**Results for crystals that contain hafnium: formation energy, effective hole mass and mean nearest-neighbour distance**

The table lists formation energy, effective hole mass and mean nearest-neighbour distance for 7 crystals that contain hafnium, calculated with PBEsol in VASP 6.6.1.

| crystal | formation energy (eV/atom) | hole mass (mₑ) | mean nearest-neighbour distance (Å) |
|---|---|---|---|
| Zr2HfGeO8 (Pmmm) | −3.0332 | 2.0 | 2.01 |
| SrHfTiPbO6 (Pmm2) | −2.9518 | 0.5 | 2.06 |
| ZrHfSnO6 (P3m1) | −2.8914 | 1.0 | 2.18 |
| ZrHfGeO6 (P3m1) | −2.7312 | 1.0 | 2.10 |
| Hf2N2O (P-3m1) | −2.2502 | 0.3 | 2.15 |
| HfSnS4 (P2_1) | −0.8798 | 1.1 | 2.49 |
| Hf4Ni4Si3Pb (P-43m) | −0.6962 | 0.6 | 2.49 |

The formation energy spans −3.0332 eV/atom (Zr2HfGeO8) to −0.6962 eV/atom (Hf4Ni4Si3Pb). Crystals with a larger mean nearest-neighbour distance mostly have a higher formation energy. ZrHfSnO6 and ZrHfGeO6 run against this: ZrHfSnO6 has the larger mean nearest-neighbour distance (2.18 Å against 2.10 Å), yet its formation energy is lower, −2.8914 eV/atom against −2.7312 eV/atom. The mean formation energy is −2.8853 eV/atom among the 3 crystals that contain zirconium and −1.6945 eV/atom among the rest.